For 6 crystals that contain copper I calculated the formation energy, band gap and density with r2SCAN+D3(BJ)-ATM, using the unnamed code. The results are in the table.

\begin{tabular}{lrrrr}
\hline
crystal & structure & formation energy (eV/atom) & band gap (eV) & density (g/cm³) \\
\hline
Cu5Ag3 & I4/mmm & 0.143 & 0.000 & 9.80 \\
AlCu8 & I4/mmm & -0.085 & 0.000 & 8.52 \\
In2CuAsS2 & I-4m2 & -0.553 & 0.000 & 5.14 \\
Ga4Cu2P2SeS3 & C2 & -0.636 & 0.770 & 4.58 \\
SrCu2S2 & I4/mmm & -1.130 & 1.332 & 5.29 \\
AlGaCu2O4 & R-3m & -1.904 & 1.728 & 5.79 \\
\hline
\end{tabular}

As a rule in this table, a higher formation energy goes together with a smaller band gap. I keep in mind that calculations like these say nothing about whether each crystal can be made, and some exist only on paper.